Density of states near the Fermi level, work function and maximum atomic spin moment of films that contain manganese

The density of states near the Fermi level, work function and maximum atomic spin moment given here for 12 films that contain manganese are calculated values, obtained with LDA in SIESTA. Before the present calculations, all structures had been relaxed using PBE.

```
crystal	crystal structure	film	DOS within 0.2 eV of the Fermi level (states/eV per atom)	work function (eV)	max. spin moment of an atom (μB)
Nb5V2Mn3(010)	–	11 Å, V at the surface	1.171	4.5	1.451
NbMn(010)	–	11 Å, Mn at the surface	1.156	4.4	1.679
MnP(001)	Pnma	5.8 Å	0.865	5.1	2.222
MnB(001)	Pnma	6.2 Å	0.845	4.9	2.480
Mn2AlAs(100)	P2_1	14.1 Å	0.793	4.3	2.852
Mn3Sn(0001)	P6_3/mmc	8.6 Å	1.257	4.5	2.931
MnS2(001)	Pa-3	11.0 Å	0.796	5.1	3.069
MnCoSi(100)	Pnma	11.4 Å	0.793	4.0	3.697
MnPBr(100)	Pca2_1	11.7 Å	0.475	6.2	3.984
MnAlAu2(110)	Heusler	9.0 Å	0.489	4.9	4.122
MnTe(10-10)	NiAs type	3.7 Å	0.861	4.7	4.127
CaMn5S6(100)	C2/m	16.6 Å	0.533	4.7	4.334
```

In most cases, the maximum atomic spin moment is smaller where the density of states near the Fermi level is higher. One departure is seen for MnTe(10-10), whose density of states near the Fermi level of 0.861 states/eV per atom is higher than the 0.793 states/eV per atom of Mn2AlAs(100), while its maximum atomic spin moment of 4.127 μB is larger than the 2.852 μB of Mn2AlAs(100). A similar exception is presented by Mn3Sn(0001) in comparison with MnP(001). Although a higher density of states near the Fermi level is computed for Mn3Sn(0001) (1.257 states/eV per atom, against 0.865 states/eV per atom for MnP(001)), a maximum atomic spin moment of 2.931 μB is obtained, which is larger than the value of 2.222 μB for MnP(001).